## Crystals of space group R-3c, bulk modulus, effective electron mass and static permittivity

Below are 7 crystals of space group R-3c with their bulk modulus, effective electron mass and static permittivity. All values were calculated in Quantum ESPRESSO at the PBEsol level.

\begin{tabular}{lrrr}
\hline
crystal & bulk modulus (GPa) & electron mass (mₑ) & static relative permittivity \\
\hline
ZnCO3 & 131 & 0.7 & 10 \\
CdCO3 & 103 & 0.6 & 11 \\
CaCO3 & 81 & 1.8 & 9 \\
LiNO3 & 44 & 3.7 & 7 \\
GaF3 & 38 & 0.5 & 6 \\
NaNO3 & 29 & 2.4 & 6 \\
InF3 & 16 & 0.5 & 6 \\
\hline
\end{tabular}

- The highest bulk modulus in the table is that of ZnCO3 (131 GPa), the lowest that of InF3 (16 GPa).
- Most crystals with a higher static permittivity have a higher bulk modulus too, but the trend is not strict.
- Compare CdCO3 with ZnCO3: CdCO3 has the higher static permittivity (11 against 10) but the lower bulk modulus (103 GPa against 131 GPa).
- For the 3 entries that contain carbon, the mean bulk modulus comes to 105 GPa, against 32 GPa for the others.